**Outward shift of the neighbours and maximum shift of a host atom for oxygen vacancies in crystals that contain oxygen**

The calculations covered 6 oxygen vacancies in crystals that contain oxygen. They were done in SevenNet 0.13.0 with SevenNet-0. The table records the outward shift of the neighbours and maximum shift of a host atom for each.

| crystal | crystal structure | defect | mean outward shift of neighbours (Å) | max. shift of a host atom (Å) |
|---|---|---|---|---|
| Al3InO6 | R3 | O vacancy (3-fold site), cell of 39 atoms | 0.19 | 0.452 |
| HfTi2VO8 | Pm | O vacancy (site 4 of 8), cell of 23 atoms | 0.22 | 0.320 |
| TaAlPb2O6 | P4/mmm | O vacancy (next to 2 Al), cell of 29 atoms | 0.30 | 0.313 |
| LaFeBi2O6 | R3 | O vacancy (4-fold site), cell of 29 atoms | 0.06 | 1.121 |
| Sc2CO | R-3m | O vacancy, cell of 27 atoms | 0.07 | 0.074 |
| LiInO | Cmmm | O vacancy, −0.8% biaxial strain in the (110) plane, cell of 23 atoms | 0.11 | 0.225 |

The maximum shift of a host atom was largest for the O vacancy in LaFeBi2O6 (1.121 Å) and smallest for the O vacancy in Sc2CO (0.074 Å). Outward shift of the neighbours and maximum shift of a host atom showed no clear relation in this table.